**The maximum gap near the Fermi level and maximum atomic spin moment of point defects in crystals that contain lithium**

In the following table you will find 8 point defects in crystals that contain lithium together with their maximum gap near the Fermi level and maximum atomic spin moment. All of these numbers were calculated with LDA in GPAW. All structures come from an earlier relaxation with PBE.

| crystal | crystal structure | defect | max. gap near the Fermi level (eV) | max. spin moment of an atom (μB) |
|---|---|---|---|---|
| LiH2N | I-4 | H vacancy (site 1 of 2), cell of 31 atoms | 2.283 | 0.28 |
| LiPF6 | R-3 | Sn-doped, +3% biaxial strain in the (0001) plane, cell of 32 atoms | 5.971 | 0.06 |
| LiF | rock salt | F vacancy, cell of 31 atoms | 5.989 | 0.03 |
| LiBiF6 | R-3 | Hf-doped, cell of 32 atoms | 4.700 | 0.11 |
| Cs2LiCl3 | Cmcm | Te-doped, cell of 24 atoms | 2.917 | 0.35 |
| LiYO2 | P2_1/c | Li-on-Y antisite, cell of 32 atoms | 4.090 | 0.20 |
| LiTaNbAgO6 | C2 | Nb interstitial, cell of 31 atoms | 1.132 | 0.36 |
| Li5PCl2 | P2/m | Mg-doped, cell of 32 atoms | 0.769 | 0.11 |

The largest maximum atomic spin moment in the table belongs to the Nb interstitial in LiTaNbAgO6, at 0.36 μB, and the smallest to the F vacancy in LiF, at 0.03 μB. On the whole, the maximum gap near the Fermi level is smaller where the maximum atomic spin moment is larger, though not in every case. Compare Te-doped Cs2LiCl3 with Mg-doped Li5PCl2. Although Te-doped Cs2LiCl3 has the larger maximum atomic spin moment, 0.35 μB against 0.11 μB, its maximum gap near the Fermi level of 2.917 eV is larger than that of Mg-doped Li5PCl2, 0.769 eV. The mean maximum atomic spin moment is 0.07 μB for the 3 crystals that contain fluorine and 0.26 μB for all other crystals here.